**Table of elastic constant C11, Debye temperature and elastic constant C33 for crystals of space group P3m1**

Below are 10 crystals of space group P3m1. Their elastic constant C11, Debye temperature and elastic constant C33 were computed at the PET-OMat-S level with UPET 0.3.1.

```
crystal      C11 (GPa)  elastic Debye temperature (K)  C33 (GPa)
NiCuSn3           91.6                         134.59      74.21
MgZn5Te3Se3       75.3                         223.81      88.40
MgZnCd2S4         81.6                         263.25      97.30
Mg5Zn3SeS7        87.8                         325.87      99.80
AlInAs2           98.0                         287.31     114.60
Al2CS            218.7                         625.17     152.03
Ag2RhIr          292.2                         280.52     237.55
CoNi2Cu2Rh       319.2                         422.15     315.86
ZrHfTiN3         419.1                         593.49     404.79
Hf2VCN2          450.3                         555.75     430.19
```

The elastic constant C33 ranges from 74.21 GPa for NiCuSn3 to 430.19 GPa for Hf2VCN2. So Hf2VCN2 has the highest value, and NiCuSn3 has the lowest. The elastic constant C33 and the elastic constant C11 go roughly hand in hand here. A higher elastic constant C33 generally comes with a higher elastic constant C11. An example against the trend is MgZnCd2S4 compared with NiCuSn3. With 97.30 GPa against 74.21 GPa, MgZnCd2S4 has the higher elastic constant C33. Its elastic constant C11, however, is lower: 81.6 GPa against 91.6 GPa. Of the crystals in the table, 3 contain magnesium. Their average elastic constant C33 is 95.17 GPa. For the remaining crystals the average is 247.03 GPa.